Calculated values of Debye temperature, minimum optical phonon frequency and heat capacity at 300 K for crystals of space group Cmcm

Calculations with PET-OMAD-S, performed in UPET, yield the Debye temperature, minimum optical phonon frequency and heat capacity at 300 K of the 9 crystals of space group Cmcm listed below.

| crystal | elastic Debye temperature (K) | min. optical phonon at Γ (cm⁻¹) | isobaric heat capacity at 300 K (J/(K·mol of atoms)) |
|---|---|---|---|
| HfSi2 | 436 | 115.2 | 22 |
| VAlB | 874 | 246.8 | 18 |
| CaGa | 297 | 106.1 | 25 |
| CaSi | 472 | 162.9 | 23 |
| AlWB | 545 | 132.2 | 20 |
| VAlO4 | 725 | 191.6 | 17 |
| VInO4 | 414 | 100.5 | 19 |
| VGaO4 | 528 | 143.5 | 18 |
| HfNi | 260 | 99.5 | 24 |

The minimum optical phonon frequency and the Debye temperature tend to rise together across the table. An exception is CaSi compared with AlWB. Although CaSi has the higher minimum optical phonon frequency, 162.9 cm⁻¹ against 132.2 cm⁻¹, its Debye temperature of 472 K is lower than the 545 K of AlWB. The mean minimum optical phonon frequency is 190.2 cm⁻¹ over the 3 crystals that contain aluminium and 121.3 cm⁻¹ over the remaining ones.